### Table of calculated density and elastic constant C12 for crystals that contain nickel

The density and elastic constant C12 reported here for 8 crystals that contain nickel are calculated values. They were obtained with MACE 0.3.16, using MACE-MPA-0.

```
crystal               density (g/cm³)  C12 (GPa)
CoNiW8Si2 (P422)                16.07        286
Ni4WMo3 (P-6m2)                 10.99        297
TaNiSi2 (P4/mmm)                 9.17        206
Fe3Co4Ni5 (P4/mmm)               8.58        160
In2Ni3Sn (P6/mmm)                8.30         86
CoNi2Pd3Si3 (P3m1)               7.25        128
Ni2Si (antifluorite)             6.38        125
NiRu4Si10 (I4/m)                 5.74        129
```

Where the elastic constant C12 is higher, the density is mostly higher too. Counter to this tendency, the density of NiRu4Si10 (5.74 g/cm³) is lower than that of In2Ni3Sn (8.30 g/cm³), even though the elastic constant C12 of NiRu4Si10 is higher (129 GPa vs 86 GPa).